Defect formation energy and gap between filled and empty levels of point defects in crystals that contain chlorine

We calculate the defect formation energy and gap between filled and empty levels of 11 point defects in crystals that contain chlorine with LDA in VASP, and the following table reports the results.

| crystal | crystal structure | defect | defect formation energy (eV) | gap between filled and empty levels (eV) |
|---|---|---|---|---|
| CsICl2 | R-3m | Cl interstitial, cell of 33 atoms | 1.145 | 0.27 |
| Ba4ICl7 | Pm | H interstitial, cell of 25 atoms | 2.118 | 1.11 |
| CrClO | – | Cr vacancy, sheet, cell of 23 atoms | 2.346 | 0.00 |
| TiBrCl | P4/nmm | Cl vacancy, cell of 23 atoms | 3.501 | 0.28 |
| Li6BrCl5 | P2/m | Li vacancy (site 4 of 4), cell of 23 atoms | 4.642 | 0.00 |
| CaClF | P4/nmm | Cl vacancy, +0.75% biaxial strain in the (001) plane, cell of 23 atoms | 4.853 | 0.25 |
| Na2BrCl | R-3m | Na-on-Br antisite, cell of 28 atoms | 5.256 | 1.40 |
| Na3ClO | Pm-3m | O vacancy, cell of 34 atoms | 5.421 | 1.19 |
| Li3ClO | Pm-3m | O vacancy, cell of 39 atoms | 7.447 | 1.42 |
| La2I3Cl3 | Amm2 | La vacancy (8-fold site), cell of 23 atoms | 8.157 | 0.00 |
| Cs2SnCl6 | Fm-3m | Sn vacancy, cell of 35 atoms | 8.801 | 0.52 |

The data reveal no systematic link between the defect formation energy and the gap between filled and empty levels.

Throughout, the defects are neutral, and the pure elements serve as the reference for the atoms that are exchanged.